### The volume per atom, density, refractive index and minimum direct gap of crystals of space group P2_1/m that contain oxygen

The table below lists the volume per atom, density, refractive index and minimum direct gap of 6 crystals of space group P2_1/m that contain oxygen, all of which I calculated with r2SCAN in the unnamed code.

```
crystal   volume per atom (Å³)  density (g/cm³)  long-wavelength refractive index  minimum direct gap (eV)
Lu2Si2O7                 12.29              6.4                             1.779                      5.8
La2Si2O7                 14.81              4.5                             1.773                      5.5
Y2Si2O7                  12.85              4.1                             1.760                      6.1
Sc2Si2O7                 11.20              3.5                             1.865                      5.1
CsPH2O4                  14.51              3.3                             1.529                      6.1
NaHO                     10.47              2.1                             1.495                      3.7
```

Of all the crystals in the table, Lu2Si2O7 has the highest density (6.4 g/cm³) and NaHO the lowest (2.1 g/cm³). There is a rough trend in the table. The crystals with a higher density usually also have a higher refractive index.

For La2Si2O7 and Sc2Si2O7, the relation is reversed. The density of La2Si2O7 is higher (4.5 g/cm³ against 3.5 g/cm³), but its refractive index is lower (1.773 against 1.865). The density increases steadily through the series Sc2Si2O7 3.5 g/cm³, Y2Si2O7 4.1 g/cm³, La2Si2O7 4.5 g/cm³, in which one element is swapped for the next heavier one in the same group.